Computed mean nearest-neighbour distance and electron affinity for single layers that contain bromine

We calculate the mean nearest-neighbour distance and electron affinity of 13 single layers that contain bromine with PBEsol, using VASP 6.6.1, and collect the values in the table below.

| crystal | mean nearest-neighbour distance (Å) | electron affinity (eV) |
|---|---|---|
| YBrO | 2.52 | 2.6 |
| CuBr | 2.44 | 3.6 |
| NbS2Br2 | 2.38 | 4.0 |
| Ge2IBr3 | 2.83 | 4.1 |
| CuSbBr4 | 2.69 | 4.3 |
| CrBr3 | 2.48 | 4.6 |
| GaSBr | 2.44 | 4.9 |
| ZnSnI2Br4 | 2.66 | 5.0 |
| NiBr2 | 2.50 | 5.2 |
| CrSBr | 2.40 | 5.3 |
| TiCdBr6 | 2.54 | 5.5 |
| TiCdBr3Cl3 | 2.44 | 5.6 |
| TiCdBrCl5 | 2.39 | 5.7 |

The largest electron affinity belongs to TiCdBrCl5 (5.7 eV), the smallest to YBrO (2.6 eV). The mean nearest-neighbour distance does not follow the electron affinity in any clear way here. Averaged over the 3 crystals that contain cadmium, the electron affinity is 5.6 eV, compared with 4.4 eV for the rest.